Band gaps of crystals that contain chlorine

The values in the table were obtained from LDA (VWN) calculations in FLEUR and cover the band gaps of 7 crystals that contain chlorine. Structural relaxation had been carried out earlier with LDA, and the relaxed structures were used as given. Unlike the other columns, the mean atomic mass did not come from the calculations. It followed directly from the formula.

\begin{tabular}{lrrr}
\hline
crystal & structure & band gap (eV) & mean atomic mass (u) \\
\hline
PbClF & half-Heusler & 3.61 & 87.22 \\
CaClF & half-Heusler & 6.03 & 31.51 \\
Cs2Ge2Br3Cl3 & Cm & 0.31 & 75.71 \\
TiCl2O & P4/mmm & 1.11 & 33.69 \\
Mg2SnPCl3 & P4/mmm & 0.00 & 43.52 \\
Cs2Pb2Br3Cl3 & Cm & 1.54 & 102.63 \\
BaClF & half-Heusler & 5.80 & 63.93 \\
\hline
\end{tabular}

The band gap ranged from 0.00 eV for Mg2SnPCl3 to 6.03 eV for CaClF, so these two crystals had the smallest and the largest band gap in the set. In this table, the mean atomic mass and the band gap showed no clear relation. The 3 crystals that contain fluorine had a mean band gap of 5.15 eV, against 0.74 eV for the remaining crystals.